Below are the outward shift of the neighbours and defect formation energy of 16 indium vacancies. They come from MACE-MPA-0 calculations in MACE 0.3.16.

| crystal | crystal structure | defect | mean outward shift of neighbours (Å) | defect formation energy (eV) |
|---|---|---|---|---|
| In6P5N | C222 | In vacancy (next to 1 N), cell of 23 atoms | 0.429 | 2.851 |
| AlInCdO4 | Cm | In vacancy, −1.6% biaxial strain in the (11-20) plane, cell of 27 atoms | 0.245 | 7.560 |
| ZnIn4CdO8 | F-43m | In vacancy, cell of 27 atoms | 0.195 | 7.778 |
| GaIn3O6 | R3 | In vacancy (site 1 of 3), cell of 39 atoms | 0.174 | 7.121 |
| GaIn3N4 | P3m1 | In vacancy (site 1 of 6), cell of 47 atoms | 0.156 | 5.234 |
| InCuSn2O6 | R3 | In vacancy, cell of 39 atoms | 0.108 | 2.765 |
| AlGa2In3N6 | P3m1 | In vacancy (site 1 of 3), cell of 35 atoms | 0.080 | 5.044 |
| MgAlInO4 | Imma | In vacancy, cell of 27 atoms | 0.078 | 7.628 |
| Al2GaInN4 | Pm | In vacancy, cell of 31 atoms | 0.060 | 5.100 |
| Al3InN4 | P3m1 | In vacancy, cell of 31 atoms | 0.042 | 4.532 |
| Ga2InP3 | I-4m2 | In vacancy, cell of 29 atoms | -0.232 | 2.225 |
| Ga3In3As5P | Pmm2 | In vacancy (next to 2 As and 2 P), cell of 23 atoms | -0.305 | 2.471 |
| GaInSbAs | Pm | In vacancy (site 3 of 3), cell of 23 atoms | -0.309 | 1.517 |
| In5As4P | R3m | In vacancy (site 1 of 5), cell of 29 atoms | -0.311 | 2.322 |
| AlGa3In2As6 | Cm | In vacancy (site 2 of 2), cell of 35 atoms | -0.363 | 2.016 |
| AlIn5Sb6 | Pmm2 | In vacancy (site 3 of 3), cell of 23 atoms | -0.402 | 1.301 |

- Crystals with a higher defect formation energy tend to have a larger outward shift of the neighbours.
- The In vacancy in MgAlInO4 and the In vacancy in In6P5N go against this trend. The defect formation energy of the In vacancy in MgAlInO4 is higher (7.628 eV against 2.851 eV). Yet its outward shift of the neighbours is smaller: 0.078 Å against 0.429 Å.
- The 4 crystals that contain arsenic have a mean outward shift of the neighbours of -0.322 Å. The others have a mean of 0.078 Å.

The energies are for neutral defects. Atoms are taken from or given to the pure elements.